This brief covers 17 crystals of 5 elements. Their volume per atom and longitudinal speed of sound were calculated with PBE, run in the unnamed code.

| crystal | volume per atom (Å³) | longitudinal speed of sound (km/s) |
|---|---|---|
| Al3In3Bi3As2P (Cm) | 30.8 | 3.67 |
| Zn3Hg3Te2Se3S (P31m) | 28.2 | 3.25 |
| Zn3PbTe2SeS (Cm) | 28.2 | 3.09 |
| Zn3HgTe2SeS (Cm) | 27.2 | 3.59 |
| AlGa2InSbAs3 (Cm) | 26.6 | 4.42 |
| Ba2Cd2BiAsF2 (P4mm) | 25.8 | 3.15 |
| Al2Ga2SbAs2P (P2) | 24.4 | 5.17 |
| MgZnCd2S3O (Pm) | 21.9 | 4.05 |
| Zn2Cd2SiGeS8 (C2/m) | 20.4 | 4.95 |
| Ba2NaCu2AgO4 (P-1) | 18.9 | 3.42 |
| BaSrZrTiO6 (F-43m) | 13.6 | 7.06 |
| LaScAlBiO6 (R3) | 13.6 | 5.68 |
| ScAlGa2In2N6 (Cm) | 13.4 | 6.61 |
| LuScTaNbO8 (P2) | 12.3 | 5.81 |
| ScAlGaBiO6 (R3) | 11.3 | 6.01 |
| Sc8Al2GaInN12 (P-1) | 11.0 | 8.74 |
| ZrHfTiGeO8 (I-4) | 10.8 | 6.42 |

The volume per atom and the longitudinal speed of sound broadly run in opposite directions: crystals with a larger volume per atom generally have a lower longitudinal speed of sound. For Al3In3Bi3As2P and Ba2Cd2BiAsF2 the order is different: Al3In3Bi3As2P has the larger volume per atom (30.8 Å³ versus 25.8 Å³), while its longitudinal speed of sound (3.67 km/s) is higher than that of Ba2Cd2BiAsF2 (3.15 km/s). A further exception is AlGa2InSbAs3 against Ba2NaCu2AgO4. AlGa2InSbAs3 has the larger volume per atom (26.6 Å³ against 18.9 Å³), yet its longitudinal speed of sound, at 4.42 km/s, is higher than the 3.42 km/s of Ba2NaCu2AgO4. Compare Sc8Al2GaInN12 and ZrHfTiGeO8: close in volume per atom (11.0 Å³, 10.8 Å³), they are well apart in longitudinal speed of sound (8.74 km/s, 6.42 km/s). The highest longitudinal speed of sound belongs to Sc8Al2GaInN12 and the lowest longitudinal speed of sound to Zn3PbTe2SeS.